For 6 crystals of space group I4mm, the mean nearest-neighbour distance and band gap given below were computed with VASP at the MS2 level.

```
crystal,mean nearest-neighbour distance (Å),band gap (eV)
LaYMgO4,2.0676,3.01
LaLuMgO4,2.0423,3.12
Zr2HfNb2N5,2.2226,0.00
AlAgPtRu2,2.6102,0.00
CoCuAu4Sn2,2.7080,0.00
Li2TaNbO6,1.9341,2.12
```

With some exceptions, the crystals with a larger band gap show a smaller mean nearest-neighbour distance. One departure from the trend concerns LaYMgO4 and Li2TaNbO6: the band gap of LaYMgO4 is larger (3.01 eV versus 2.12 eV), yet its mean nearest-neighbour distance (2.0676 Å) is larger than that of Li2TaNbO6 (1.9341 Å). Among the crystals considered, CoCuAu4Sn2 has the largest mean nearest-neighbour distance (2.7080 Å), while Li2TaNbO6 has the smallest (1.9341 Å).